Computed density and formation energy of crystals that contain arsenic

For each of 6 crystals that contain arsenic, the table gives the density and formation energy as calculated with PBEsol in VASP.

```
crystal       structure  density (g/cm³)  formation energy (eV/atom)
CaMo2As2         I4/mmm            6.498                       -0.41
TaNbSb2As2           Cm            9.270                       -0.38
Li4In2SbAs       P4/mmm            5.075                       -0.35
Fe3NiAs4             Pm            8.408                       -0.33
AlGaIn2As2P2       Cmm2            4.657                       -0.29
VMnPbAs            P3m1            9.503                        0.07
```

The highest density in the table belongs to VMnPbAs (9.503 g/cm³), the lowest to AlGaIn2As2P2 (4.657 g/cm³). Across the table, the density and the formation energy vary without a clear pattern between them. I note that some of these crystals exist only on paper, and the calculations do not tell whether they can be made.